# Films with (0001) faces, calculated work function, density of states near the Fermi level, mean nearest-neighbour distance and surface energy

This page collects calculated work function, density of states near the Fermi level, mean nearest-neighbour distance and surface energy for 8 films with (0001) faces. The calculations were carried out in VASP at the PBEsol level.

| crystal | crystal structure | film | work function (eV) | DOS within 0.2 eV of the Fermi level (states/eV per atom) | mean nearest-neighbour distance (Å) | surface energy (J/m²) |
|---|---|---|---|---|---|---|
| In(0001) | P6_3/mmc | 19.0 Å | 3.9 | 0.493 | 3.263 | 0.4 |
| Zr3Hf(0001) | P6_3/mmc | 10.2 Å | 4.3 | 1.454 | 3.007 | 1.8 |
| Li(0001) | R-3m | 5.0 Å | 3.4 | 0.541 | 2.939 | 0.5 |
| Zr(0001) | hcp | 5.2 Å | 4.1 | 1.681 | 2.924 | 1.7 |
| TiW2(0001) | CdI2 type | 8.2 Å | 4.1 | 0.954 | 2.571 | 3.9 |
| Cu(0001) | P6_3/mmc | 10.3 Å | 4.9 | 0.328 | 2.512 | 1.6 |
| HfCu2P2(0001) | P-3m1 | 18.2 Å | 4.5 | 0.150 | 2.324 | 0.8 |
| TiCoO3(0001) | R-3 | 13.8 Å | 4.8 | 0.683 | 1.887 | 0.9 |

The mean nearest-neighbour distance of In(0001), 3.263 Å, is the largest value in the table. At the other end, 1.887 Å is obtained for TiCoO3(0001). Mean nearest-neighbour distance and work function tend to run in opposite directions: where the mean nearest-neighbour distance is larger, the work function is mostly smaller. This does not hold for every pair. Zr3Hf(0001) has a larger mean nearest-neighbour distance than Zr(0001) (3.007 Å against 2.924 Å), but a larger work function (4.3 eV against 4.1 eV). For Li(0001) and Zr(0001), almost equal values of mean nearest-neighbour distance are found, 2.939 Å and 2.924 Å, while the work function differs clearly: 3.4 eV against 4.1 eV.